Calculated change in volume per atom and distance to the site's neighbours for point defects in crystals that contain gold

The unnamed code was used to calculate change in volume per atom and distance to the site's neighbours at the r2SCAN+D3(BJ)-ATM level for 7 point defects in crystals that contain gold, and the table reports the values obtained.

```
crystal   crystal structure                      defect  change in volume (%)  mean distance to neighbours (Å)
ThAl2Au2             P4/nmm                      25% La                  0.75                           3.3894
Na2Au                I4/mcm   W-doped, cell of 24 atoms                 −4.06                           3.3430
TiAu2                I4/mmm  Pt-doped, cell of 27 atoms                 −0.61                           2.7944
ScAuSn         half-Heusler  Ag-doped, cell of 48 atoms                  0.04                           2.7910
AuIrMo6                Pm-3  Pt-doped, cell of 32 atoms                 −0.45                           2.7861
AuSn              NiAs type  Pd-doped, cell of 32 atoms                 −0.80                           2.7824
SrGa2Au2               Cmme  Al-doped, cell of 30 atoms                 −0.20                           2.5692
```

Sorting the entries by change in volume per atom does not produce any recognizable order in distance to the site's neighbours. The largest distance to the site's neighbours in the table belongs to ThAl2Au2 with 25% La (3.3894 Å), the smallest to Al-doped SrGa2Au2 (2.5692 Å).